Point defects in crystals that contain tin: maximum atomic spin moment and maximum gap near the Fermi level

The maximum atomic spin moment and maximum gap near the Fermi level given here for 9 point defects in crystals that contain tin were calculated, with PBE as the method and CP2K 2026.2 as the code.

| crystal | crystal structure | defect | max. spin moment of an atom (μB) | max. gap near the Fermi level (eV) |
|---|---|---|---|---|
| Si2SnC3 | Cm | Si vacancy (site 1 of 4), cell of 23 atoms | 0.00 | 1.2 |
| HfGe2SnO8 | I-4 | Ga-doped, cell of 48 atoms | 0.11 | 2.0 |
| HfSnS4 | I-4 | Ga-doped, cell of 30 atoms | 0.16 | 1.5 |
| CdSnCl6 | – | Cl-on-Sn antisite, sheet, cell of 32 atoms | 0.25 | 1.0 |
| LiSn2BiO6 | R3 | Pb-doped, cell of 40 atoms | 0.32 | 1.8 |
| KSn2Cl5 | I4/mcm | Cl vacancy (1-fold site), cell of 31 atoms | 0.69 | 1.7 |
| Si3SnO8 | C2/m | 6.25% N | 0.95 | 1.4 |
| MgCdSn2O6 | R3 | V-doped, cell of 40 atoms | 0.99 | 1.7 |
| CaSiSnO5 | C2/c | Fe-doped, cell of 32 atoms | 3.64 | 1.1 |

The largest maximum gap near the Fermi level belongs to Ga-doped HfGe2SnO8, at 2.0 eV. The smallest belongs to the Cl-on-Sn antisite in CdSnCl6, at 1.0 eV. Sorting by the maximum gap near the Fermi level does not put the maximum atomic spin moment in any recognisable order here. For the 3 entries that contain silicon, the maximum gap near the Fermi level averages 1.2 eV. The remaining entries average 1.6 eV.